The table below lists the density of states near the Fermi level and substitution energy of 8 indium-doped crystals that contain sulfur, calculated with r2SCAN+D3(BJ) in VASP.

| crystal | crystal structure | defect | DOS within 0.4 eV of the Fermi level (states/eV per atom) | substitution energy (eV) |
|---|---|---|---|---|
| NbMo3S8 | Pmm2 | In-doped, cell of 24 atoms | 0.4 | 5.0 |
| TaW3S8 | Pmm2 | In-doped, cell of 24 atoms | 0.4 | 4.9 |
| Ti2SnS6 | P-31m | In-doped, cell of 27 atoms | 0.3 | 3.5 |
| HfTiSe2S2 | P2/m | In-doped, cell of 24 atoms | 0.3 | 3.3 |
| VWTe2S2 | P-6m2 | In-doped, cell of 24 atoms | 0.5 | 2.6 |
| TaS2 | R-3m | In-doped, cell of 24 atoms | 0.4 | 2.5 |
| VSnSe2S2 | P-3m1 | In-doped, cell of 24 atoms | 0.5 | 0.3 |
| PtSeS | P-3m1 | In-doped, cell of 24 atoms | 0.2 | 0.0 |

Between density of states near the Fermi level and substitution energy, the table shows no evident trend. The substitution energy ranges from 0.0 eV for In-doped PtSeS to 5.0 eV for In-doped NbMo3S8. Averaged over the 3 crystals that contain selenium, the substitution energy is 1.2 eV, compared with 3.7 eV for the rest. Each defect is neutral, and its energy is given for atoms exchanged with the pure elements.